Computed volume per atom and formation energy across crystals of three elements

Here are 10 crystals of three elements, with their volume per atom and formation energy as calculated with r2SCAN+D3(BJ) using the unnamed plane-wave code. The mean atomic mass is not a result of the calculations. It follows directly from the chemical formula.

```
crystal           structure  volume per atom (Å³)  mean atomic mass (u)  formation energy (eV/atom)
Zr3SnO8               Pm-3m                 10.90                 43.36                      -3.195
CuRuMo2                Cmmm                 13.89                 89.13                       0.164
Sc4CN3                Pm-3m                 11.57                 29.23                      -1.770
MgHg4Te5              I-4m2                 34.51                146.47                      -0.336
Nb2SO3                   Pm                 14.85                 44.31                      -2.113
TiSnO4               I4_1md                 11.19                 38.43                      -2.590
Al4AsP3                  Cm                 20.84                 34.47                      -0.693
AgWO3      cubic perovskite                 11.75                 67.94                      -1.616
SiCO4                 P-6m2                 13.21                 17.35                      -1.753
Ti4Te3Se5                Pm                 24.44                 80.76                      -0.989
```

MgHg4Te5 tops the list for volume per atom with 34.51 Å³, while Zr3SnO8 comes last with 10.90 Å³. By and large, the higher the formation energy, the larger the volume per atom. CuRuMo2 and Ti4Te3Se5 go against this tendency. CuRuMo2 has the higher formation energy (0.164 eV/atom against -0.989 eV/atom), yet its volume per atom is smaller than that of Ti4Te3Se5: 13.89 Å³ compared with 24.44 Å³. The 5 crystals that contain oxygen have a mean volume per atom of 12.38 Å³, the others one of 21.05 Å³.